## Computed density and Fermi velocity for crystals that contain manganese

Here we summarize LDA calculations in SIESTA 5.4.2 of the density and Fermi velocity for 18 crystals that contain manganese. Unlike the other columns, the mean atomic mass is taken from the formula rather than calculated.

```
crystal	structure	mean atomic mass (u)	density (g/cm³)	mean Fermi velocity (×10⁵ m/s)
MnAu	CsCl type	126	13.7	5.5
MnW	Cmmm	119	15.1	4.4
Mn2AuPd	Heusler	103	11.8	5.5
MnFePdPt	Pmm2	103	13.0	2.8
RbMnTe2	I-4m2	99	5.2	3.8
MnSn2	P4/mmm	97	7.7	4.5
MnCoPd2	C2/m	82	10.5	2.6
MnPd	CsCl type	81	9.8	5.5
MnNiSb	half-Heusler	78	8.2	7.7
Mn3Pd	Pmm2	68	10.1	2.3
ScNbMnCo	P4mm	63	7.5	2.9
MnZn	CsCl type	60	8.3	2.8
MnFe	CsCl type	55	8.9	3.1
VMn	CsCl type	53	7.9	5.4
ScVMnCo	P4mm	52	6.9	2.5
Mn2CrSi	Heusler	47	7.6	2.3
MnS	P4/nmm	43	4.7	2.5
MnSi	NiAs type	42	6.3	3.0
```

In this table, MnW has the highest density, at 15.1 g/cm³, and MnS the lowest, at 4.7 g/cm³. The density and the mean atomic mass tend to move in the same direction here, so crystals with a higher density generally have a higher mean atomic mass. Compare MnFe and RbMnTe2. The density is higher for MnFe (8.9 g/cm³ against 5.2 g/cm³), but the mean atomic mass of MnFe is lower (55 u against 99 u), contrary to the trend. Why is RbMnTe2 less dense than MnFe when its atoms are heavier? They take up more room, 31.4 Å³ per atom against 10.3 Å³, and that explains it.